Using GPAW, PBE0@PBE calculations were carried out for 16 crystals of space group P-1. The table holds their calculated band gaps. The crystal structures had been relaxed with PBE before these calculations. The mean atomic masses were derived from the formulas alone.

```
crystal         mean atomic mass (u)  band gap (eV)
Mg2B2O5                        16.69            7.7
Pb4AsTe2Br                    154.85            1.2
Li3AlMo2As2O14                 27.89            5.5
RuP4                           44.99            2.5
Pb5TeS4                       129.18            1.6
MgMoH2O5                       22.47            6.6
Bi3AsO7                        73.99            3.9
Na4Zn2GeSnO8                   33.88            4.1
MgZnO2                         30.42            4.5
MgWH2O5                        32.24            7.2
Mg2Al2O5                       20.29            5.8
Pb10TeSeS8                    126.75            1.6
Y5Al3O12                       35.87            7.8
Pb5SeS4                       124.32            1.5
Na4TeO5                        29.96            4.4
Hf2SiSnO8                      52.65            5.3
```

Across the table, the band gap ranged from 1.2 eV for Pb4AsTe2Br to 7.8 eV for Y5Al3O12. The band gap mostly fell as the mean atomic mass rose across the table. An exception appeared between Y5Al3O12 and Li3AlMo2As2O14. The mean atomic mass was 35.87 u for Y5Al3O12 and 27.89 u for Li3AlMo2As2O14, but the band gap was 7.8 eV and 5.5 eV, so the band gap of Y5Al3O12 was larger. For the 11 entries that contain oxygen, the mean band gap came to 5.7 eV. For the others it came to 1.7 eV.